Computed bulk modulus, Poisson's ratio, longitudinal speed of sound and lattice parameter a for a set of crystals with the hcp structure

The following table gives 6 crystals with the hcp structure together with their bulk modulus, Poisson's ratio, longitudinal speed of sound and lattice parameter a, as obtained from LDA calculations run in VASP.

```
crystal  bulk modulus (GPa)  Poisson's ratio  longitudinal speed of sound (km/s)  a (Å)
Fe                      349           0.2487                                8.07  2.409
Ru                      373           0.2530                                7.20  2.679
Y                        44           0.2571                                3.98  3.544
Co                      273           0.2920                                6.77  2.429
Al                       80           0.3734                                6.27  2.806
Pb                       53           0.3797                                2.46  3.410
```

Crystals with a higher longitudinal speed of sound tend to have a lower Poisson's ratio, although the trend is not strict. Look at Co and Y to see that the rule is not strict: Co has a higher longitudinal speed of sound (6.77 km/s against 3.98 km/s), but a higher Poisson's ratio (0.2920 against 0.2571). At one end of the range is Pb, whose Poisson's ratio is highest in the table at 0.3797, and at the other end is Fe, whose Poisson's ratio is lowest, at 0.2487.